Density, formation energy and mean nearest-neighbour distance of crystals of space group P4/nmm

We used Quantum ESPRESSO 7.5 with WC to calculate the density, formation energy and mean nearest-neighbour distance of 7 crystals of space group P4/nmm. The table shows the values. The mean atomic mass is not a calculated result. It follows from the formula.

| crystal | density (g/cm³) | formation energy (eV/atom) | mean atomic mass (u) | mean nearest-neighbour distance (Å) |
|---|---|---|---|---|
| WO3 | 6.910 | −2.18 | 57.96 | 1.830 |
| MoO3 | 4.256 | −1.95 | 35.99 | 1.803 |
| TaVN | 11.924 | −0.99 | 81.97 | 2.110 |
| ZrTiC2 | 5.900 | −0.87 | 40.78 | 2.163 |
| VWN | 12.567 | −0.46 | 82.93 | 2.096 |
| TiVSi | 5.001 | −0.43 | 42.30 | 2.459 |
| NaAlSi | 2.088 | −0.10 | 26.02 | 2.750 |

The formation energy ranges from −2.18 eV/atom for WO3 to −0.10 eV/atom for NaAlSi. There is a tendency for the mean nearest-neighbour distance to increase with the formation energy. For MoO3 and WO3 the order is not as expected. MoO3 has a higher formation energy (−1.95 eV/atom against −2.18 eV/atom) and a smaller mean nearest-neighbour distance (1.803 Å against 1.830 Å).